This table holds calculated volume per atom and density for 13 crystals that contain nickel. The calculations used optB86b-vdW and were run in VASP. Unlike the other columns, the mean atomic mass follows directly from the formula.

```
crystal        structure  volume per atom (Å³)  mean atomic mass (u)  density (g/cm³)
NiPtSiGe          Pmn2_1                14.547                    89           10.117
Ni3IrSi4              Pm                12.772                    60            7.811
MnNiGe          P6_3/mmc                12.404                    62            8.312
AlNi5As           P4/mmm                12.038                    56            7.791
ZnNiCu2           P4/mmm                11.740                    63            8.881
NiSe                 R3m                15.842                    69            7.215
NiSi               P2_13                11.418                    43            6.310
MnFeNi2Ge2         P-6m2                12.202                    62            8.470
Ti2Ni       antifluorite                16.250                    51            5.260
Al5Ni               C2/m                14.813                    32            3.617
Ni6MoSi6          P6/mmm                11.790                    47            6.681
Zr2FeNi3            R-3m                13.713                    69            8.363
NiTe                 R3m                19.099                    93            8.098
```

NiPtSiGe and Al5Ni mark the two ends of the density range. The value is 10.117 g/cm³ for NiPtSiGe and 3.617 g/cm³ for Al5Ni. Crystals with a higher density mostly have a higher mean atomic mass as well.

An exception: ZnNiCu2 has a higher density than NiTe (8.881 g/cm³ against 8.098 g/cm³), yet its mean atomic mass of 63 u is lower than the 93 u of NiTe. NiTe has the heavier atoms, yet it is less dense than ZnNiCu2. Its atoms take up more room: 19.099 Å³ per atom against 11.740 Å³. Density is the mean atomic mass divided by the volume per atom, so the larger volume outweighs the heavier atoms. The 3 crystals that contain germanium have a mean density of 8.966 g/cm³. The others have a mean of 7.003 g/cm³.